### Minimum direct gap and ionisation energy calculated for films that contain indium

The table below lists the minimum direct gap and ionisation energy of 10 films that contain indium. All values were calculated with PBEsol in VASP 6.6.1. For the relaxation of the crystal structures, which was done before these calculations, LDA had been used.

```
crystal           crystal structure    film  minimum direct gap (eV)  ionisation energy (eV)
In3As2P(100)                     C2  18.9 Å                     0.59                   4.917
GaInN2(11-20)                  P3m1   5.0 Å                     0.64                   5.269
Ga2InAs3(100)                  Imm2   6.1 Å                     0.72                   4.958
ScIn3Te4(100)                 I-42m   8.3 Å                     0.75                   5.039
AlIn3As4(010)                    Cm  10.5 Å                     0.95                   4.989
AlGaInAs3(11-20)               P3m1   8.1 Å                     1.35                   5.102
AlInSbAs(11-20)                P3m1   8.5 Å                     1.36                   4.962
InGaZnO4(11-20)                 R3m   8.2 Å                     1.63                   5.994
ScInCdO4(11-20)                 R3m   8.5 Å                     1.67                   5.431
ScInO3(10-11)                   R-3  13.2 Å                     2.59                   6.099
```

In general, the minimum direct gap tends to be larger where the ionisation energy is higher. This is a tendency, not a strict rule. Not all crystals follow the trend, as GaInN2(11-20) and AlInSbAs(11-20) show. The ionisation energy is higher for GaInN2(11-20) (5.269 eV versus 4.962 eV), but the minimum direct gap of GaInN2(11-20), 0.64 eV, is smaller than that of AlInSbAs(11-20), 1.36 eV. The table can be split into the 3 crystals that contain oxygen and the rest. The mean ionisation energy is 5.841 eV for the first group and 5.034 eV for the second. Of all crystals in the table, ScInO3(10-11) has the highest ionisation energy, 6.099 eV, while In3As2P(100) has the lowest ionisation energy, 4.917 eV.